For a first look at crystals of space group Pmm2 that contain silicon, the table shows the volume per atom, density and formation energy of 9 of them, as calculated with PBEsol in GPAW. The mean atomic mass is worked out from the formula, not from the calculations.

```
crystal         volume per atom (Å³)  density (g/cm³)  formation energy (eV/atom)  mean atomic mass (u)
Si5Sn3                         24.89              4.1                        0.14                 62.07
HfSi3Ge3C                      19.45              5.3                        0.12                 61.58
Si2Ge3Sn3                      26.31              5.0                        0.10                 78.77
Nb4Zn2Al6AgSi3                 15.32              5.8                       −0.31                 53.53
TiNbSiGe                       15.42              6.5                       −0.47                 60.37
ZrTi2VSi4                      15.03              4.8                       −0.53                 43.78
Ti3VSi8                        13.67              4.2                       −0.59                 34.94
Ti3TaSi8                       14.13              5.4                       −0.59                 45.77
Zr2HfTiSi4                     16.78              6.4                       −0.59                 65.14
```

There is a tendency here: a larger volume per atom usually goes along with a higher mean atomic mass. Here is one case that does not fit: the volume per atom is 24.89 Å³ for Si5Sn3 and 16.78 Å³ for Zr2HfTiSi4, while the mean atomic mass is 62.07 u for Si5Sn3 and 65.14 u for Zr2HfTiSi4, so Si5Sn3 has the lower mean atomic mass of the two.